**Calculated change in volume per atom and distance to the site's neighbours of oxygen-doped crystals**

Here we have calculated the change in volume per atom and distance to the site's neighbours for 9 oxygen-doped crystals, using MACE-MPA-0 as the method and MACE as the program, and collected the results in a table.

| crystal | crystal structure | defect | change in volume (%) | mean distance to neighbours (Å) |
|---|---|---|---|---|
| Zr3Ge3N8 | R-3m | O-doped, cell of 28 atoms | 0.2 | 2.182 |
| In2PN | P3m1 | O-doped, cell of 36 atoms | 1.0 | 2.396 |
| Y3Sc2AlN6 | P2/m | O-doped, cell of 24 atoms | -0.8 | 2.388 |
| Zr3TaAl2C2 | P3m1 | O-doped, cell of 32 atoms | -0.7 | 2.313 |
| ScInN2 | P4/mmm | O-doped, cell of 32 atoms | 0.0 | 2.356 |
| Ti2AlC | P6_3/mmc | O-doped, cell of 32 atoms | -0.7 | 2.132 |
| In3AsPN | P3m1 | O-doped, cell of 24 atoms | 2.7 | 2.580 |
| CaN2 | I4/mmm | O-doped, cell of 24 atoms | 1.4 | 1.513 |
| Ga6PN5 | P3m1 | O-doped, cell of 36 atoms | 1.3 | 2.091 |

Reading down the column, we find that the distance to the site's neighbours is largest for O-doped In3AsPN, at 2.580 Å, and smallest for O-doped CaN2, at 1.513 Å. If we compare the distance to the site's neighbours with the change in volume per atom, no clear pattern appears in these data.